Listed below are the density, Fermi velocity and mean nearest-neighbour distance of 12 crystals that contain ruthenium, as calculated with PBEsol using CP2K.

| crystal | structure | density (g/cm³) | mean Fermi velocity (×10⁵ m/s) | mean nearest-neighbour distance (Å) |
|---|---|---|---|---|
| RuW | P4/nmm | 16.100 | 4.1 | 2.70 |
| IrRu3 | P-6m2 | 15.197 | 6.2 | 2.63 |
| IrRu3 | Pmm2 | 15.133 | 6.1 | 2.65 |
| PtRu3 | Immm | 14.397 | 3.3 | 2.56 |
| RhRu | R-3m | 12.456 | 6.4 | 2.67 |
| TaRuCN | P3m1 | 12.125 | 3.3 | 2.08 |
| AlCuIrRu | P3m1 | 11.845 | 3.8 | 2.59 |
| NiRu | P4/mmm | 11.063 | 3.9 | 2.57 |
| AlCuRu2 | Heusler | 9.337 | 3.6 | 2.57 |
| Ru2AsTe | Pmm2 | 9.267 | 3.4 | 2.53 |
| RuSi | rock salt | 7.480 | 3.2 | 2.43 |
| RuAs | wurtzite | 7.155 | 4.9 | 2.36 |

- The mean nearest-neighbour distances and Fermi velocities in the table are broadly correlated: crystals with a larger mean nearest-neighbour distance mostly show a higher Fermi velocity.
- This trend is not followed by AlCuRu2 and RuAs. For AlCuRu2, the mean nearest-neighbour distance is 2.57 Å and the Fermi velocity is 3.6 ×10⁵ m/s, while for RuAs they are 2.36 Å and 4.9 ×10⁵ m/s. Thus the mean nearest-neighbour distance of AlCuRu2 is larger, but its Fermi velocity is lower.
- The tendency is also not followed by RuW and IrRu3 (P-6m2). A larger mean nearest-neighbour distance is computed for RuW (2.70 Å) than for IrRu3 (P-6m2) (2.63 Å), whereas the Fermi velocity of RuW, 4.1 ×10⁵ m/s, is lower than that of IrRu3 (P-6m2), 6.2 ×10⁵ m/s.
- The mean Fermi velocity amounts to 5.4 ×10⁵ m/s for the 3 crystals that contain iridium and to 4.0 ×10⁵ m/s for all other crystals in the table.
- The Fermi velocity is highest for RhRu (6.4 ×10⁵ m/s) and lowest for RuSi (3.2 ×10⁵ m/s).